The table lists the electron mean free path at 300 K, phonon-limited resistivity at 300 K, transverse speed of sound and Poisson's ratio of 12 crystals of space group Fm-3m. I calculated all values with PBEsol in the unnamed code.

```
crystal    electron mean free path at 300 K (nm)  resistivity from phonons at 300 K (μΩ cm)  transverse speed of sound (km/s)  Poisson's ratio
LiAg7                                      34.30                                       2.65                               1.9            0.340
AlAg7                                      24.20                                       4.60                               2.0            0.347
AlPd7                                       6.72                                      14.46                               2.4            0.359
Cu7Pd                                      43.51                                       2.42                               2.6            0.335
GaCu7                                      23.92                                       3.64                               2.6            0.329
AlIr7                                       8.00                                       8.80                               3.2            0.252
Ba2HfTaO6                                  14.35                                      15.46                               3.3            0.278
Sc6Ga2O                                     3.36                                      58.55                               3.3            0.264
TiIr7                                       9.80                                       7.89                               3.4            0.233
Ba2TiTaO6                                  15.55                                      14.04                               3.7            0.254
TiRh7                                       7.90                                       7.93                               3.8            0.253
Sc6Al2O                                     3.85                                      45.08                               4.0            0.240
```

Of the crystals in the table, Sc6Al2O has the highest transverse speed of sound, at 4.0 km/s, and LiAg7 has the lowest transverse speed of sound, at 1.9 km/s. Crystals with a higher transverse speed of sound mostly have a lower Poisson's ratio. Against this trend, AlPd7 has a Poisson's ratio of 0.359, which is higher than the 0.340 of LiAg7, although its transverse speed of sound of 2.4 km/s is higher than the 1.9 km/s of LiAg7. The 4 crystals that contain oxygen have a mean transverse speed of sound of 3.6 km/s, the others a mean of 2.7 km/s.